Calculated density, formation energy and mean nearest-neighbour distance of crystals that contain zinc

Calculations with PET-OMAD-S+D3(BJ) in UPET 0.3.1 gave the density, formation energy and mean nearest-neighbour distance of 19 crystals that contain zinc, which are collected in this table.

| crystal | density (g/cm³) | formation energy (eV/atom) | mean nearest-neighbour distance (Å) |
|---|---|---|---|
| ZnCdSe2 (Cm) | 5.728 | −0.52 | 2.4651 |
| MgZnSeS (R3m) | 3.836 | −1.04 | 2.3903 |
| ZnGa2S4 (I-4) | 4.039 | −0.84 | 2.2759 |
| Zn4PbS5 (R3m) | 5.025 | −0.73 | 2.3409 |
| Mg3Zn3Al4N8 (C2) | 4.168 | −0.85 | 1.9305 |
| Zn6AlGa2BN8 (P1) | 4.863 | −0.28 | 1.7918 |
| ZnGa2S4 (I-42m) | 4.064 | −0.84 | 2.2797 |
| ZnSiAsP (I2_12_12_1) | 4.266 | −0.20 | 2.2924 |
| Zn3CdHg2Te3Se3 (P31m) | 6.766 | −0.25 | 2.5547 |
| Zn2In2S5 (R3m) | 4.591 | −0.70 | 2.3597 |
| ZnSe (NiAs type) | 6.728 | −0.39 | 2.6119 |
| MgZnCd2S4 (Cm) | 4.160 | −0.91 | 2.3822 |
| ZnGa2S4 (spinel) | 4.435 | −0.79 | 2.3338 |
| Zn2SiGeAs4 (I-4) | 5.197 | −0.10 | 2.3740 |
| Zn2Cd4Se3S3 (P3m1) | 5.329 | −0.59 | 2.4528 |
| ZnIn2Se4 (Aem2) | 5.771 | −0.50 | 2.4967 |
| ZnHg2Te3 (Imm2) | 7.578 | −0.13 | 2.6611 |
| MgZn5S6 (Pmm2) | 3.921 | −0.97 | 2.3079 |
| ZnBeS2 (Pmc2_1) | 3.574 | −1.01 | 2.1346 |

The calculated density was highest for ZnHg2Te3 (7.578 g/cm³) and lowest for ZnBeS2 (3.574 g/cm³). Where the density was higher, the formation energy was usually higher too. The tendency did not hold for Zn2Cd4Se3S3 and ZnSiAsP. Zn2Cd4Se3S3 had a density of 5.329 g/cm³ and a formation energy of −0.59 eV/atom, while ZnSiAsP had 4.266 g/cm³ and −0.20 eV/atom, so the higher density came with the lower formation energy. Of the crystals in the table, 10 contain sulfur. Their density averaged 4.297 g/cm³, whereas the others averaged 5.674 g/cm³.